We have now calculated the densities of states near the Fermi level for 12 crystals of space group P-62m, using PBE in FLEUR, and the results are collected in the table. All geometries come from an earlier relaxation with r2SCAN. The mean atomic mass needs no calculation, since the formula fixes it.

```json
[
  {"crystal": "Lu3Sc5Se", "mean atomic mass (u)": 92.1, "DOS within 0.2 eV of the Fermi level (states/eV per atom)": 1.24},
  {"crystal": "Lu3Sc5Te", "mean atomic mass (u)": 97.5, "DOS within 0.2 eV of the Fermi level (states/eV per atom)": 1.15},
  {"crystal": "ZrMoSi", "mean atomic mass (u)": 71.8, "DOS within 0.2 eV of the Fermi level (states/eV per atom)": 1.06},
  {"crystal": "HfRhGe", "mean atomic mass (u)": 118.0, "DOS within 0.2 eV of the Fermi level (states/eV per atom)": 0.64},
  {"crystal": "LuInPd", "mean atomic mass (u)": 132.1, "DOS within 0.2 eV of the Fermi level (states/eV per atom)": 0.63},
  {"crystal": "Ti3Pd3Si2Ge", "mean atomic mass (u)": 65.7, "DOS within 0.2 eV of the Fermi level (states/eV per atom)": 0.54},
  {"crystal": "CaAgGe", "mean atomic mass (u)": 73.5, "DOS within 0.2 eV of the Fermi level (states/eV per atom)": 0.51},
  {"crystal": "ZrRuSi", "mean atomic mass (u)": 73.5, "DOS within 0.2 eV of the Fermi level (states/eV per atom)": 0.46},
  {"crystal": "LuPtSn", "mean atomic mass (u)": 162.9, "DOS within 0.2 eV of the Fermi level (states/eV per atom)": 0.33},
  {"crystal": "Hf3Cu4Ge2", "mean atomic mass (u)": 103.9, "DOS within 0.2 eV of the Fermi level (states/eV per atom)": 0.32},
  {"crystal": "ScRuGe", "mean atomic mass (u)": 72.9, "DOS within 0.2 eV of the Fermi level (states/eV per atom)": 0.31},
  {"crystal": "TaN", "mean atomic mass (u)": 97.5, "DOS within 0.2 eV of the Fermi level (states/eV per atom)": 0.10}
]
```

At the top end of the density of states near the Fermi level column is Lu3Sc5Se (1.24 states/eV per atom), and at the bottom end is TaN (0.10 states/eV per atom). Across these crystals, the density of states near the Fermi level does not follow the mean atomic mass in any obvious direction. Compare ZrMoSi and ScRuGe. Their mean atomic mass values, 71.8 u and 72.9 u, are nearly equal, whereas their density of states near the Fermi level values, 1.06 states/eV per atom and 0.31 states/eV per atom, are clearly apart.